A table of ionisation energy, minimum direct gap, surface energy and electron affinity for films that contain antimony

For 7 films that contain antimony, the following table gives the ionisation energy, minimum direct gap, surface energy and electron affinity as calculated with r2SCAN in GPAW 26.7.0.

| crystal | crystal structure | film | ionisation energy (eV) | minimum direct gap (eV) | surface energy (J/m²) | electron affinity (eV) |
|---|---|---|---|---|---|---|
| Al2GaSb2As(100) | Imm2 | 6.4 Å | 5.246 | 0.8 | 0.68 | 4.80 |
| AlGa2Sb2As(100) | Imm2 | 6.4 Å | 4.934 | 0.6 | 0.67 | 4.73 |
| Ga2InSb3(100) | I-4m2 | 6.6 Å | 4.744 | 0.5 | 0.54 | 4.50 |
| Al2GaInSb4(010) | Cm | 11.0 Å | 4.932 | 1.0 | 0.56 | 4.08 |
| Al3Ga2Sb5(100) | Imm2 | 8.7 Å | 4.988 | 1.0 | 0.62 | 4.00 |
| Al2InSb2As(010) | Cm | 8.7 Å | 5.127 | 1.4 | 0.58 | 3.93 |
| AlIn2Sb3(100) | I-4m2 | 9.2 Å | 4.877 | 1.1 | 0.50 | 3.84 |

On the whole, crystals with a larger electron affinity have a smaller minimum direct gap, though not every pair follows this. Not all crystals follow this pattern. The electron affinity is larger for Al2GaSb2As(100) (4.80 eV) than for Ga2InSb3(100) (4.50 eV), whereas the minimum direct gap of Al2GaSb2As(100) (0.8 eV) is larger than that of Ga2InSb3(100) (0.5 eV). Of all the crystals in the table, Al2InSb2As(010) has the largest minimum direct gap at 1.4 eV, while Ga2InSb3(100) has the smallest minimum direct gap at 0.5 eV.